Calculated band gap and lattice parameter a of crystals of space group P2_1/m that contain sulfur

The following table gathers 7 crystals of space group P2_1/m that contain sulfur. For each of them, the band gap and lattice parameter a were obtained by calculation with PBE in CP2K 2026.2.

<table>
<tr><th>crystal</th><th>band gap (eV)</th><th>a (Å)</th></tr>
<tr><td>NbMoS3</td><td>0.0</td><td>6.274</td></tr>
<tr><td>Fe2SeS</td><td>0.0</td><td>5.985</td></tr>
<tr><td>Zn2SeS</td><td>0.5</td><td>6.733</td></tr>
<tr><td>ZrTiS4</td><td>0.6</td><td>6.481</td></tr>
<tr><td>HfTiS4</td><td>0.7</td><td>6.843</td></tr>
<tr><td>TaNbS5</td><td>0.9</td><td>6.399</td></tr>
<tr><td>ZrHfS4</td><td>1.1</td><td>6.975</td></tr>
</table>

A larger band gap mostly goes together with a larger lattice parameter a in this table, although some crystals depart from this. One departure from the rule is found in TaNbS5, whose band gap of 0.9 eV is larger than the 0.5 eV of Zn2SeS, while its lattice parameter a of 6.399 Å is smaller than the 6.733 Å of Zn2SeS. The largest lattice parameter a in the table belongs to ZrHfS4 (6.975 Å), the smallest to Fe2SeS (5.985 Å).